# Density of states near the Fermi level, substitution energy, distance to the site's neighbours and change in volume per atom across a set of aluminium-doped crystals

In this section we turn to 18 aluminium-doped crystals, whose density of states near the Fermi level, substitution energy, distance to the site's neighbours and change in volume per atom were calculated with r2SCAN using the unnamed plane-wave code and are set out in the table below.

| crystal | crystal structure | defect | DOS within 0.4 eV of the Fermi level (states/eV per atom) | substitution energy (eV) | mean distance to neighbours (Å) | change in volume (%) |
|---|---|---|---|---|---|---|
| Ni2Pd2SiGe3 | Pm | Al-doped, cell of 32 atoms | 0.309 | −0.5 | 2.58 | 0.250 |
| Si5GeSnC | Cm | Al-doped, cell of 32 atoms | 0.110 | 0.1 | 2.47 | −0.040 |
| ZrB2 | P6/mmm | Al-doped, cell of 24 atoms | 0.106 | 3.3 | 2.02 | 4.623 |
| ThRh2Si2 | I4/mmm | Al-doped, cell of 25 atoms | 0.504 | 0.4 | 2.48 | 0.818 |
| ThInNi | P-62m | Al-doped, cell of 27 atoms | 0.562 | −0.2 | 3.03 | −1.037 |
| Th8Cd3Cu | P422 | Al-doped, cell of 24 atoms | 1.097 | −0.6 | 2.76 | −0.675 |
| Fe | fcc | Al-doped, cell of 27 atoms | 0.814 | −0.9 | 2.57 | −0.145 |
| Ge7Sn | Amm2 | Al-doped, cell of 32 atoms | 0.105 | −0.1 | 2.45 | −1.343 |
| VZn3 | Cu3Au type | Al-doped, cell of 32 atoms | 0.459 | −0.6 | 2.68 | 0.141 |
| WSiGe | Cm | Al-doped, cell of 45 atoms | 0.166 | −0.9 | 2.67 | −0.103 |
| SiSn | Cm | Al-doped, cell of 32 atoms | 0.111 | −0.1 | 2.62 | 0.261 |
| TiPt3 | Cu3Au type | Al-doped, cell of 32 atoms | 0.843 | 0.3 | 2.76 | −0.080 |
| YB4 | P4/mbm | Al-doped, cell of 40 atoms | 0.122 | 5.2 | 1.96 | 4.178 |
| Ni2Si3 | P6_3/mmc | Al-doped, cell of 30 atoms | 0.260 | 1.8 | 2.51 | 2.406 |
| Mo5Si3 | I4/mcm | Al-doped, cell of 48 atoms | 0.596 | 0.5 | 2.59 | 0.384 |
| GaInSb2 | Cm | Al-doped, cell of 32 atoms | 0.363 | 0.1 | 2.91 | −0.012 |
| ThCoSn | P-62m | Al-doped, cell of 27 atoms | 0.454 | 0.0 | 3.02 | −1.059 |
| NbReSi | P-62m | Al-doped, cell of 27 atoms | 0.499 | 0.7 | 2.47 | 0.599 |

A tendency can be seen between the two properties, in that a larger change in volume per atom usually comes with a higher substitution energy. Compare Al-doped VZn3 and Al-doped ThCoSn. Although the change in volume per atom of Al-doped VZn3 is larger (0.141 % against −1.059 %), its substitution energy (−0.6 eV) is lower than the 0.0 eV of Al-doped ThCoSn.